Films with (100) faces compared by surface energy and mean nearest-neighbour distance

The table below lists the surface energy and mean nearest-neighbour distance of 12 films with (100) faces. All values were calculated with SevenNet-l3i5 in SevenNet 0.13.0.

| crystal | crystal structure | film | surface energy (J/m²) | mean nearest-neighbour distance (Å) |
|---|---|---|---|---|
| AlInO3(100) | C2/m | 19.2 Å | 0.382 | 1.86 |
| TiVO4(100) | I-4m2 | 5.6 Å | 0.590 | 1.86 |
| TaNbO5(100) | Pmn2_1 | 5.8 Å | 0.656 | 1.88 |
| SrCoNiAs2(100) | I-4m2 | 4.0 Å | 0.721 | 2.42 |
| GeSnO4(100) | Cmmm | 12.9 Å | 0.907 | 1.93 |
| LaCu2Ge2(100) | I4/mmm | 6.4 Å | 1.129 | 2.57 |
| Ti2O3(100) | Pnma | 11.7 Å | 1.201 | 2.00 |
| Ni2SiGe(100) | Pmn2_1 | 8.5 Å | 1.400 | 2.29 |
| NbNi3(100) | I4/mmm | 3.6 Å | 1.909 | 2.47 |
| Sc2Al2InN5(100) | C2/m | 8.8 Å | 2.092 | 2.02 |
| MoSi2(100) | I4/mmm | 4.8 Å | 2.182 | 2.49 |
| Ta6Nb(100) | C2/m | 10.3 Å | 2.253 | 2.79 |

As a general tendency, the mean nearest-neighbour distance is larger where the surface energy is higher. Here is one case that does not fit: the surface energy is 2.092 J/m² for Sc2Al2InN5(100) and 1.129 J/m² for LaCu2Ge2(100), while the mean nearest-neighbour distance is 2.02 Å for Sc2Al2InN5(100) and 2.57 Å for LaCu2Ge2(100), so Sc2Al2InN5(100) has the smaller mean nearest-neighbour distance of the two.